# Computed maximum shift of a host atom, maximum gap near the Fermi level and defect formation energy for point defects in crystals that contain sulfur

Here we compare 8 point defects in crystals that contain sulfur by their maximum shift of a host atom, maximum gap near the Fermi level and defect formation energy. Every value comes from an rVV10 calculation in the unnamed plane-wave code.

| crystal | crystal structure | defect | max. shift of a host atom (Å) | max. gap near the Fermi level (eV) | defect formation energy (eV) |
|---|---|---|---|---|---|
| GeSnSeS | Pm | S vacancy (next to 2 Ge and 1 Sn), cell of 31 atoms | 0.66 | 0.442 | 2.360 |
| CdPbSeS | R3m | Pb vacancy, cell of 27 atoms | 0.43 | 1.145 | 2.268 |
| GeBiSbS4 | R3m | Ge-on-Bi antisite, cell of 28 atoms | 0.31 | 0.351 | 0.175 |
| GeS2 | Ibam | H interstitial, −2.4% biaxial strain in the (001) plane, cell of 37 atoms | 0.24 | 1.180 | 1.071 |
| Ge3SnSe2S2 | Pm | Ge-on-Se antisite (site 1 of 3), cell of 32 atoms | 0.23 | 0.458 | 2.218 |
| Sn2SeS | Pmn2_1 | S-on-Se antisite, cell of 32 atoms | 0.09 | 0.789 | -0.306 |
| Mo4Se7S | P3m1 | H interstitial, cell of 37 atoms | 0.05 | 0.224 | 1.111 |
| ZrHf3S8 | C2/m | Zr-on-Hf antisite (site 1 of 2), cell of 24 atoms | 0.02 | 0.847 | -0.016 |

In these crystals, the defect formation energy does not follow the maximum gap near the Fermi level in any clear way. The maximum gap near the Fermi level ranges from 0.224 eV for the H interstitial in Mo4Se7S up to 1.180 eV for the H interstitial in GeS2.

All defects here carry no charge, and their energies assume that atoms are exchanged with the pure elements.